For 10 crystals of two elements, the mean nearest-neighbour distance and density were calculated with AM05, using SIESTA 5.4.2, and are collected in the table below. Note on the mass column: these values follow from the formulas and are not calculated results.

```
crystal	structure	mean nearest-neighbour distance (Å)	mean atomic mass (u)	density (g/cm³)
CuCl	wurtzite	2.3048	49	4.3
GeSe2	I-42d	2.4095	77	4.4
Ag2Se	Pn-3m	2.4699	98	5.3
TaGe	zinc blende	2.5008	127	8.7
CoSb	NiAs type	2.5605	90	9.2
KF	rock salt	2.6809	29	2.5
PtRu	P4/mmm	2.7010	148	17.4
Bi3Sb	Cm	3.0377	187	9.1
SrTe	rock salt	3.3222	108	4.9
Li3La	Cu3Au type	3.3565	40	2.5
```

The density mostly follows the mean atomic mass: crystals with a higher mean atomic mass generally show a higher density. Not every pair follows the tendency. TaGe has the higher mean atomic mass (127 u, compared with 90 u for CoSb), yet its density is lower (8.7 g/cm³, compared with 9.2 g/cm³). Density is mean atomic mass over volume per atom. The mean atomic mass of TaGe is higher than that of CoSb, but its volume per atom of 24.081 Å³, against 16.364 Å³, is large enough to make TaGe the less dense crystal.